Crystals that contain rubidium compared by density, mean nearest-neighbour distance and formation energy

Here we give calculated density, mean nearest-neighbour distance and formation energy for 19 crystals that contain rubidium. All values come from PET-OMat-S runs in UPET.

```json
[
  {"crystal": "Rb5Ag3 (P3m1)", "density (g/cm³)": 2.6, "mean nearest-neighbour distance (Å)": 3.5266, "formation energy (eV/atom)": 0.10},
  {"crystal": "RbNa3 (Fm-3m)", "density (g/cm³)": 1.3, "mean nearest-neighbour distance (Å)": 3.9795, "formation energy (eV/atom)": 0.04},
  {"crystal": "Rb2PtC2 (P-3m1)", "density (g/cm³)": 4.8, "mean nearest-neighbour distance (Å)": 2.1883, "formation energy (eV/atom)": -0.14},
  {"crystal": "RbAuC2N2 (R-3)", "density (g/cm³)": 3.4, "mean nearest-neighbour distance (Å)": 1.6251, "formation energy (eV/atom)": -0.19},
  {"crystal": "Rb2As3 (Fmmm)", "density (g/cm³)": 3.5, "mean nearest-neighbour distance (Å)": 2.9178, "formation energy (eV/atom)": -0.41},
  {"crystal": "Rb2P3 (Fmmm)", "density (g/cm³)": 2.6, "mean nearest-neighbour distance (Å)": 2.7285, "formation energy (eV/atom)": -0.45},
  {"crystal": "CsRb4Ca2As3 (I4/mmm)", "density (g/cm³)": 3.4, "mean nearest-neighbour distance (Å)": 3.4375, "formation energy (eV/atom)": -0.53},
  {"crystal": "Rb2Pd3Se4 (Fddd)", "density (g/cm³)": 5.2, "mean nearest-neighbour distance (Å)": 2.7660, "formation energy (eV/atom)": -0.73},
  {"crystal": "Rb5AgSe3 (P-62m)", "density (g/cm³)": 3.3, "mean nearest-neighbour distance (Å)": 3.1046, "formation energy (eV/atom)": -0.85},
  {"crystal": "RbK3Se2Br12 (P-4m2)", "density (g/cm³)": 3.5, "mean nearest-neighbour distance (Å)": 2.8642, "formation energy (eV/atom)": -1.04},
  {"crystal": "Rb2InAuBr6 (Fm-3m)", "density (g/cm³)": 4.7, "mean nearest-neighbour distance (Å)": 2.9899, "formation energy (eV/atom)": -1.15},
  {"crystal": "RbNbBr3 (P6_3/mmc)", "density (g/cm³)": 4.3, "mean nearest-neighbour distance (Å)": 2.9246, "formation energy (eV/atom)": -1.19},
  {"crystal": "Rb2Li2SeS (P4mm)", "density (g/cm³)": 3.2, "mean nearest-neighbour distance (Å)": 2.8692, "formation energy (eV/atom)": -1.19},
  {"crystal": "RbGeBr3 (cubic perovskite)", "density (g/cm³)": 3.8, "mean nearest-neighbour distance (Å)": 3.0206, "formation energy (eV/atom)": -1.20},
  {"crystal": "Rb2SnBr6 (Fm-3m)", "density (g/cm³)": 3.8, "mean nearest-neighbour distance (Å)": 2.9280, "formation energy (eV/atom)": -1.36},
  {"crystal": "Rb2MoCl6 (Fm-3m)", "density (g/cm³)": 2.9, "mean nearest-neighbour distance (Å)": 2.6701, "formation energy (eV/atom)": -1.62},
  {"crystal": "Rb2CaSnBrCl5 (Amm2)", "density (g/cm³)": 2.8, "mean nearest-neighbour distance (Å)": 2.9078, "formation energy (eV/atom)": -1.93},
  {"crystal": "Rb2Sr2I3Cl3 (Pmmm)", "density (g/cm³)": 3.0, "mean nearest-neighbour distance (Å)": 3.2140, "formation energy (eV/atom)": -2.03},
  {"crystal": "Rb2HfCl6 (Fm-3m)", "density (g/cm³)": 3.3, "mean nearest-neighbour distance (Å)": 2.7335, "formation energy (eV/atom)": -2.18}
]
```

Comparing density with mean nearest-neighbour distance across the table reveals no clear pattern. Of all entries, RbNa3 has the largest mean nearest-neighbour distance, at 3.9795 Å, and RbAuC2N2 the smallest, at 1.6251 Å. Some of these crystals exist only on paper, and calculations like these cannot tell which ones can be made.